The substitution energy, change in volume per atom and distance to the site's neighbours of bismuth-doped crystals

The table summarizes PET-MAD-S 1.6 results from UPET 0.3.1 for the substitution energy, change in volume per atom and distance to the site's neighbours of 13 bismuth-doped crystals.

```
crystal    crystal structure                      defect  substitution energy (eV)  change in volume (%)  mean distance to neighbours (Å)
SnGeSiC                  R3m  Bi-doped, cell of 32 atoms                      1.86                 2.953                            2.548
ThGeSe                I4/mmm  Bi-doped, cell of 30 atoms                      0.39                 1.297                            3.099
Si5Ge2C3                  Cm  Bi-doped, cell of 30 atoms                      2.82                 4.186                            2.405
Si2GeSn                P-6m2  Bi-doped, cell of 32 atoms                      0.83                 0.837                            2.686
SiGe3Sn2                P3m1  Bi-doped, cell of 36 atoms                      0.76                 0.987                            2.781
Ba2LiOsO6              Fm-3m  Bi-doped, cell of 40 atoms                      2.33                 2.988                            2.099
Zn2TeSe                P-4m2  Bi-doped, cell of 32 atoms                      2.04                 0.704                            2.615
BaYAgTe3                Cmcm  Bi-doped, cell of 36 atoms                      2.13                 0.181                            3.011
TaMo3N4                P-6m2  Bi-doped, cell of 32 atoms                      7.21                 2.827                            2.427
Mg5ZnO6                 Cmmm  Bi-doped, cell of 24 atoms                      8.27                 9.757                            2.326
Si4GeC5                 P3m1  Bi-doped, cell of 40 atoms                      5.53                 3.229                            2.145
ThRu2Ge2              I4/mmm  Bi-doped, cell of 25 atoms                      1.99                 2.646                            2.677
Pb5TeSeS3                R3m  Bi-doped, cell of 40 atoms                      1.08                −0.067                            2.877
```

The substitution energy spans from 0.39 eV for Bi-doped ThGeSe up to 8.27 eV for Bi-doped Mg5ZnO6. Broadly, crystals with a larger distance to the site's neighbours tend to have a lower substitution energy. Still, there are departures from the trend, such as Bi-doped BaYAgTe3 and Bi-doped SnGeSiC. Here Bi-doped BaYAgTe3 has the larger distance to the site's neighbours, at 3.011 Å against 2.548 Å, while its substitution energy is higher, at 2.13 eV against 1.86 eV. The tendency fails for Bi-doped TaMo3N4 and Bi-doped Ba2LiOsO6 too. Here Bi-doped TaMo3N4 is the one with the larger distance to the site's neighbours, 2.427 Å as opposed to 2.099 Å, while its substitution energy is higher than that of Bi-doped Ba2LiOsO6 (7.21 eV and 2.33 eV). Splitting the table helps here: the 3 crystals that contain tin average 1.15 eV in substitution energy, the remaining ones 3.38 eV. All defects considered here are neutral. Their energies are for atoms exchanged with the pure elements.